Data set of density of states near the Fermi level, surface energy and mean nearest-neighbour distance for films with (10-10) faces that contain palladium

Each row of the table is one of 6 films with (10-10) faces that contain palladium, and the columns give the density of states near the Fermi level, surface energy and mean nearest-neighbour distance. All values come from calculations with PBEsol, run in GPAW.

| crystal | crystal structure | film | DOS within 0.2 eV of the Fermi level (states/eV per atom) | surface energy (J/m²) | mean nearest-neighbour distance (Å) |
|---|---|---|---|---|---|
| PdTe(10-10) | NiAs type | 7.2 Å | 0.531 | 0.5 | 2.7058 |
| PdBi(10-10) | NiAs type | 7.4 Å | 0.791 | 0.8 | 2.7749 |
| CoPdSn2(10-10) | P-3m1 | 6.8 Å | 0.663 | 1.2 | 2.5296 |
| Pd(10-10) | P6_3/mmc | 4.7 Å | 1.781 | 1.7 | 2.6374 |
| CoPd(10-10) | NiAs type | 4.6 Å | 1.396 | 1.8 | 2.4510 |
| FePd(10-10) | NiAs type | 7.0 Å | 0.845 | 1.8 | 2.5588 |

Of all crystals in the table, Pd(10-10) has the highest density of states near the Fermi level (1.781 states/eV per atom) and PdTe(10-10) the lowest (0.531 states/eV per atom). The surface energy and the density of states near the Fermi level tend to go together in this table: a higher surface energy usually comes with a higher density of states near the Fermi level. Compare FePd(10-10) with Pd(10-10). Although FePd(10-10) has the higher surface energy (1.8 J/m², against 1.7 J/m² for Pd(10-10)), its density of states near the Fermi level of 0.845 states/eV per atom is lower than the 1.781 states/eV per atom of Pd(10-10).